## Calculated density of states near the Fermi level and Fermi velocity of crystals that contain gold

The table below holds 6 crystals that contain gold. Its columns give the density of states near the Fermi level and Fermi velocity. The values come from calculations with PBE+D3(BJ) in CP2K. These calculations use structures that were relaxed with PBEsol. Note the difference in origin: the mean atomic mass is set by the formula, while the other values are calculated.

<table>
<tr><th>crystal</th><th>structure</th><th>DOS within 0.2 eV of the Fermi level (states/eV per atom)</th><th>mean Fermi velocity (×10⁵ m/s)</th><th>mean atomic mass (u)</th></tr>
<tr><td>Mg2CdAu</td><td>Heusler</td><td>0.268</td><td>13.217</td><td>89.50</td></tr>
<tr><td>MgAu</td><td>CsCl type</td><td>0.281</td><td>13.368</td><td>110.64</td></tr>
<tr><td>AgAu</td><td>Pmmn</td><td>0.296</td><td>10.737</td><td>152.42</td></tr>
<tr><td>LiGaAu</td><td>half-Heusler</td><td>0.427</td><td>8.813</td><td>91.21</td></tr>
<tr><td>In2Au</td><td>antifluorite</td><td>0.342</td><td>11.535</td><td>142.20</td></tr>
<tr><td>InAuSeS</td><td>R3m</td><td>0.456</td><td>5.613</td><td>105.71</td></tr>
</table>

- The highest density of states near the Fermi level in the table is that of InAuSeS. The lowest is that of Mg2CdAu.
- Look at the Fermi velocity and the density of states near the Fermi level side by side. Where the Fermi velocity is higher, the density of states near the Fermi level is mostly lower.
- MgAu and Mg2CdAu do not fit the tendency. MgAu has a higher Fermi velocity (13.368 ×10⁵ m/s, against 13.217 ×10⁵ m/s for Mg2CdAu). Its density of states near the Fermi level is higher all the same (0.281 states/eV per atom, against 0.268 states/eV per atom).